Crystals that contain scandium: calculated minimum direct gaps

I ran WC calculations in SIESTA 5.4.2 for 13 crystals that contain scandium, and the table gives the minimum direct gaps that came out of them. The crystal structures used here had already been relaxed with PBE. Unlike the other columns, the mean atomic mass follows from the formula alone.

```
crystal,minimum direct gap (eV),mean atomic mass (u)
Ba2ScTaS6 (R-3),0.651,69
Cs2ScCuI6 (Fm-3m),1.804,114
LuScIn2O6 (P-3m1),1.788,55
Sc2Ge2Te5 (Cm),1.097,97
LaYSc2O6 (Pm),3.384,41
Sc5AlN6 (P31m),0.668,28
SrSc2HfO6 (R32),2.845,45
SrSc2PbO6 (R32),0.443,48
LuScGa2O6 (P-3m1),2.562,46
ScAlBi2O6 (P4/mmm),0.946,59
Sc2In3BN6 (Cm),1.022,44
ScAgSe2 (I4_1/amd),1.036,78
NaScSe2 (I4_1/amd),1.127,56
```

There is no clear tendency linking the minimum direct gaps and the mean atomic masses of these crystals.

I should add that such calculations leave open whether each of these crystals can be made. Some of them exist only on paper.